Listed below are 19 sheets that contain selenium with their energy above the bulk and band gap, as computed with r2SCAN+D3(BJ) in GPAW.

```
crystal,form,energy above the bulk (J/m²),band gap (eV)
ZrTaSe2S2,single layer,0.411,0.00
PtSeS,4 layers,0.492,0.52
ZrHf2Se4S2,single layer,0.326,1.09
Sb4Te2Se3S,single layer,0.346,0.98
WMo2Se6,single layer,0.440,1.58
Hf2TeSe2S,2 layers,0.322,0.35
CuSe,3 layers,0.668,0.00
CdSnTeSe,3 layers,0.328,0.00
Sb4Te4SeS,2 layers,0.380,0.41
Hf2TiSe6,2 layers,0.371,0.30
TiSnSe3S,single layer,0.322,0.00
GeAsSe,2 layers,0.308,2.10
HfTeSe,single layer,0.329,0.24
Bi2Sb4Te3Se6,single layer,0.313,0.99
HfSe2,3 layers,0.352,0.86
In3Se2S,2 layers,0.268,1.57
WMoTeSe3,2 layers,0.461,1.05
WMo2Se3S3,single layer,0.430,1.70
Sb6Te7Se2,2 layers,0.320,0.62
```

Although their band gap is almost equal, 1.58 eV for WMo2Se6 and 1.57 eV for In3Se2S, the two differ clearly in energy above the bulk: 0.440 J/m² against 0.268 J/m². For these crystals, the band gap and the energy above the bulk appear unrelated. The 3 crystals that contain molybdenum have a mean band gap of 1.44 eV, the others a mean of 0.63 eV.